Computed volume per atom, band gap and density of crystals that contain oxygen

The unnamed code was used to compute the volume per atom, band gap and density of 17 crystals that contain oxygen with r2SCAN. The table collects the results. One column needs no calculation. The mean atomic mass comes straight from the formula.

```
crystal  structure  volume per atom (Å³)  mean atomic mass (u)  band gap (eV)  density (g/cm³)
AlPO3         R-3c                   9.5                  21.2            0.0              3.7
VO2         rutile                   9.7                  27.6            0.0              4.7
CoO      rock salt                   8.4                  37.5            0.0              7.4
MnO2        rutile                   9.2                  29.0            0.4              5.3
ZnO      NiAs type                   9.8                  40.7            1.4              6.9
NiO2         Fd-3m                  10.0                  30.2            1.6              5.0
HfSnO4       P-4m2                  11.3                  60.2            2.6              8.8
TiO2        P2_1/c                   9.7                  26.6            2.7              4.6
SnO2     CdI2 type                  14.0                  50.2            2.8              6.0
SnO2         I-42d                  22.4                  50.2            3.0              3.7
MgO2          R-3m                  10.0                  18.8            3.2              3.1
Ga2O3         R-3c                   9.6                  37.5            3.5              6.5
MgO      NiAs type                   9.4                  20.2            5.3              3.6
SiO2         Fd-3m                  16.9                  20.0            6.0              2.0
SiO2          Cmme                  17.4                  20.0            6.2              1.9
SiO2        P6_322                  15.9                  20.0            6.2              2.1
SiO2        P6_422                  13.7                  20.0            6.3              2.4
```

There is a clear trend. A larger band gap tends to come with a lower density. A few crystals may break it. Ga2O3 and AlPO3 go against the trend. The band gap is 3.5 eV for Ga2O3 and 0.0 eV for AlPO3. But the density is 6.5 g/cm³ for Ga2O3 and 3.7 g/cm³ for AlPO3, so it is higher for Ga2O3. Split the table in two. The 4 crystals that contain silicon average 6.2 eV in band gap, the rest 2.0 eV.